**Change in volume per atom and distance to the site's neighbours of point defects in crystals that contain fluorine**

I calculated the change in volume per atom and distance to the site's neighbours of 10 point defects in crystals that contain fluorine with PBE in SIESTA 5.4.2, and the table below lists the results.

```
crystal  crystal structure                      defect  change in volume (%)  mean distance to neighbours (Å)
NaF              rock salt  Ba-doped, cell of 32 atoms                 10.40                           2.5590
NaYF4                 R-3m                       25% O                  2.23                           2.6177
CaF2              fluorite   Y-doped, cell of 24 atoms                  1.53                           2.3665
InHF2               P4/mmm  Ti-doped, cell of 32 atoms                  1.18                           1.8586
H4NF                P6_3mc                     12.5% O                  0.79                           1.1690
Ag2F             CdI2 type                    5.56% Na                  0.65                           2.1807
Cu2NF                P-4m2                     12.5% C                 −0.35                           1.9007
CsCdF3    cubic perovskite  Rb-doped, cell of 40 atoms                 −0.46                           3.1578
KLaF4               Pmn2_1  Na-doped, cell of 24 atoms                 −2.64                           2.3932
InH2F               P4/mmm  Ga-doped, cell of 32 atoms                 −2.99                           1.7630
```

Rb-doped CsCdF3 has the largest distance to the site's neighbours in the table (3.1578 Å), and H4NF with 12.5% O has the smallest distance to the site's neighbours (1.1690 Å). In these crystals the change in volume per atom and the distance to the site's neighbours look unrelated.